**Calculated density of states near the Fermi level and degree of spin polarisation near the Fermi level of crystals that contain oxygen**

Below are 11 crystals that contain oxygen. The density of states near the Fermi level and degree of spin polarisation near the Fermi level shown for them are r2SCAN results from VASP. Before these calculations, the crystal structures had been relaxed. The method for that was PBEsol.

| crystal | DOS within 0.2 eV of the Fermi level (states/eV per atom) | degree of spin polarisation (%) |
|---|---|---|
| Sr2MnBiO6 (Fm-3m) | 0.1 | 11 |
| Fe2SnPbO6 (Fm-3m) | 0.3 | 18 |
| Ca2NbFeO6 (P4/mmm) | 0.2 | 18 |
| Sr2VReO6 (Fm-3m) | 0.4 | 24 |
| BaFe3O4 (Cmmm) | 0.4 | 26 |
| BaFe2SnO6 (P4/mmm) | 0.4 | 29 |
| Sr2RuBiO6 (P4/mmm) | 0.3 | 70 |
| Ti2NbO6 (C222) | 0.4 | 92 |
| KVSeO (Pmm2) | 0.3 | 100 |
| TiFeO3 (R-3) | 0.2 | 100 |
| KLaHfRuO6 (F-43m) | 0.2 | 100 |

Sorting by degree of spin polarisation near the Fermi level does not sort the density of states near the Fermi level. The two look unrelated in this set of crystals. We should keep in mind that not all of these crystals may be makeable. Calculations of this kind cannot show that. Some exist only on paper.